### The distance to the site's neighbours and substitution energy of phosphorus-doped crystals

The following table holds results for 9 phosphorus-doped crystals, namely their distance to the site's neighbours and substitution energy. These were computed with MACE-MPA-0+D3(BJ) in MACE 0.3.16.

<table>
<tr><th>crystal</th><th>crystal structure</th><th>defect</th><th>mean distance to neighbours (Å)</th><th>substitution energy (eV)</th></tr>
<tr><td>SnO2</td><td>Pbcn</td><td>P-doped, cell of 24 atoms</td><td>2.203</td><td>6.00</td></tr>
<tr><td>Hf4TeSe7</td><td>Pm</td><td>P-doped, cell of 24 atoms</td><td>2.514</td><td>1.70</td></tr>
<tr><td>In6TeSe3S2</td><td>–</td><td>P-doped, sheet, cell of 36 atoms</td><td>2.507</td><td>1.69</td></tr>
<tr><td>ZnCdSeS</td><td>Pmm2</td><td>P-doped, cell of 32 atoms</td><td>2.378</td><td>1.56</td></tr>
<tr><td>PtSn2S6</td><td>C2/m</td><td>P-doped, cell of 27 atoms</td><td>2.492</td><td>1.50</td></tr>
<tr><td>SiC</td><td>R3m</td><td>P-doped, −1% biaxial strain in the (111) plane, cell of 32 atoms</td><td>1.817</td><td>1.20</td></tr>
<tr><td>MoSe2</td><td>P6_3/mmc</td><td>P-doped, cell of 24 atoms</td><td>2.413</td><td>1.16</td></tr>
<tr><td>GaSe</td><td>R3m</td><td>P-doped, +2% biaxial strain in the (0001) plane, cell of 28 atoms</td><td>2.342</td><td>1.12</td></tr>
<tr><td>W2SeS3</td><td>P3m1</td><td>P-doped, cell of 24 atoms</td><td>2.428</td><td>0.79</td></tr>
</table>

At 6.00 eV, the substitution energy of P-doped SnO2 is the highest in this set, while P-doped W2SeS3 has the lowest substitution energy, 0.79 eV. Knowing the substitution energy of a crystal in this set says little about its distance to the site's neighbours. The 6 crystals that contain selenium have a mean substitution energy of 1.34 eV, against 2.90 eV for the rest.